### Computed mean nearest-neighbour distance, band gap and density for crystals of space group P6_3/mcm

The table below lists the mean nearest-neighbour distance, band gap and density of 9 crystals of space group P6_3/mcm, which I calculated with r2SCAN in VASP. I derived the mean atomic mass from the chemical formula, not from the calculations.

| crystal | mean nearest-neighbour distance (Å) | band gap (eV) | density (g/cm³) | mean atomic mass (u) |
|---|---|---|---|---|
| La5AgPb3 | 3.30 | 0.0 | 8.057 | 158.22 |
| Nb5Si3 | 2.61 | 0.0 | 7.035 | 68.60 |
| Cs2CO3 | 1.91 | 3.8 | 4.386 | 54.30 |
| In2CO3 | 1.80 | 0.0 | 5.071 | 48.27 |
| Ti3V2Si3 | 2.53 | 0.0 | 4.800 | 41.22 |
| Rb2CO3 | 1.84 | 4.5 | 3.714 | 38.49 |
| K2CO3 | 1.78 | 5.0 | 2.565 | 23.03 |
| Na2CO3 | 1.66 | 4.9 | 2.751 | 17.66 |
| Li2CO3 | 1.57 | 4.4 | 2.555 | 12.31 |

There is a general tendency for the band gap to be smaller when the density is higher. For Na2CO3 and Li2CO3, the trend is reversed: Na2CO3 has the higher density of the two (2.751 g/cm³ and 2.555 g/cm³), but the band gap of Na2CO3 (4.9 eV) is larger than that of Li2CO3 (4.4 eV). The 6 crystals that contain oxygen have a mean band gap of 3.8 eV, compared with 0.0 eV for the others.